Films that contain carbon: calculated surface energy and mean nearest-neighbour distance

All entries in the table below, the surface energy and mean nearest-neighbour distance of 12 films that contain carbon, are results of calculations with SevenNet-0 performed in SevenNet 0.13.0.

| crystal | crystal structure | film | surface energy (J/m²) | mean nearest-neighbour distance (Å) |
|---|---|---|---|---|
| Ta2CS(11-20) | R-3m | 4.9 Å | 1.50 | 2.23 |
| HfTaC2(11-20) | R-3m | 4.8 Å | 3.15 | 2.21 |
| TaNb2C3(001) | Immm | 4.8 Å | 2.81 | 2.19 |
| TaC(110) | rock salt | 12.6 Å | 2.75 | 2.18 |
| Zr3CN2(10-10) | P-3m1 | 8.5 Å | 2.23 | 2.18 |
| Ta2C(10-10) | CdI2 type | 13.4 Å | 3.13 | 2.17 |
| NbMoCN(11-20) | P3m1 | 8.8 Å | 1.56 | 2.12 |
| Al2TeC(11-20) | R3m | 7.3 Å | 0.44 | 2.08 |
| W2C(001) | Pbcn | 7.8 Å | 3.97 | 2.07 |
| NbVC(010) | P2_1/m | 7.5 Å | 2.69 | 2.03 |
| Sc3CoC4(100) | Immm | 5.1 Å | 1.79 | 1.83 |
| LiC6(10-10) | P6/mmm | 11.2 Å | 3.19 | 1.52 |

The mean nearest-neighbour distance is largest for Ta2CS(11-20) (2.23 Å) and smallest for LiC6(10-10) (1.52 Å). No clear connection between the surface energy and the mean nearest-neighbour distance emerges from these data.